### Computed longitudinal speed of sound, Debye temperature and mean nearest-neighbour distance of crystals of space group P3m1

This log entry collects the longitudinal speed of sound, Debye temperature and mean nearest-neighbour distance of 15 crystals of space group P3m1, calculated at the PET-OMat-S level in UPET 0.3.1.

| crystal | longitudinal speed of sound (km/s) | elastic Debye temperature (K) | mean nearest-neighbour distance (Å) |
|---|---|---|---|
| TaMo2CN2 | 7.4 | 629.39 | 2.1858 |
| Ga3InN4 | 6.5 | 528.99 | 1.9848 |
| TiTaMoP3 | 6.5 | 505.19 | 2.4954 |
| AlCoIr2 | 5.2 | 413.81 | 2.5384 |
| MgZn2CdS4 | 5.0 | 295.38 | 2.4087 |
| Co5Ni2Pt3 | 4.8 | 320.91 | 2.5044 |
| MgZnCd2S4 | 4.6 | 263.25 | 2.4636 |
| Mg3TeSeS | 4.5 | 240.88 | 2.5693 |
| Al4Ga4Sb5As3 | 4.4 | 281.13 | 2.5786 |
| HgSnN2 | 4.1 | 260.29 | 2.1334 |
| Mn2CoCuGeSn | 4.0 | 256.51 | 2.5236 |
| Cd3SeS2 | 3.9 | 206.54 | 2.5880 |
| AlGaInSb3 | 3.8 | 220.29 | 2.7367 |
| InAgAuPd | 3.1 | 157.97 | 2.8047 |
| GeSn2Te2Se | 2.9 | 175.30 | 2.9361 |

Looking down the mean nearest-neighbour distance column, the values run from 1.9848 Å for Ga3InN4 to 2.9361 Å for GeSn2Te2Se. Crystals with a larger mean nearest-neighbour distance tend to have a lower Debye temperature, though not in every case.

Compared with HgSnN2, AlCoIr2 has a larger mean nearest-neighbour distance, 2.5384 Å against 2.1334 Å, and nevertheless a higher Debye temperature, 413.81 K against 260.29 K. A further pair goes against the trend as well. Compared with Mn2CoCuGeSn, Al4Ga4Sb5As3 has the larger mean nearest-neighbour distance, 2.5786 Å against 2.5236 Å, but its Debye temperature, at 281.13 K, is higher than the 256.51 K of Mn2CoCuGeSn. Although TiTaMoP3 and Mn2CoCuGeSn hardly differ in mean nearest-neighbour distance (2.4954 Å versus 2.5236 Å), their Debye temperature values, 505.19 K and 256.51 K, are clearly different.